### Computed formation energy, Debye temperature and longitudinal speed of sound for crystals of space group Cm that contain carbon

The following table presents calculated values of the formation energy, Debye temperature and longitudinal speed of sound for 12 crystals of space group Cm that contain carbon. The calculations were performed in SevenNet with SevenNet-l3i5.

| crystal | formation energy (eV/atom) | elastic Debye temperature (K) | longitudinal speed of sound (km/s) |
|---|---|---|---|
| Bi2TeC | 0.76 | 180 | 2.93 |
| Si4Ge3SnC2 | 0.18 | 348 | 5.62 |
| Hf7TiC5 | -0.81 | 362 | 4.95 |
| TaNb2P2C | -0.64 | 463 | 6.52 |
| TaNb2CO2 | -1.10 | 464 | 5.66 |
| Si5Ge2SnC4 | 0.28 | 483 | 6.45 |
| Hf3Nb4C3N4 | -1.10 | 508 | 6.41 |
| Si3GeC2 | 0.13 | 532 | 7.09 |
| NbW2C3 | -0.16 | 546 | 6.43 |
| NbW4MoC6 | -0.19 | 547 | 6.64 |
| W2MoC3 | -0.21 | 554 | 6.89 |
| TaNb2CN2 | -0.78 | 587 | 7.09 |

The formation energy does not appear to follow the Debye temperature in any consistent way across this set of crystals. A mean formation energy of -0.66 eV/atom is found for the 6 crystals that contain niobium, compared with 0.06 eV/atom for the rest of the table.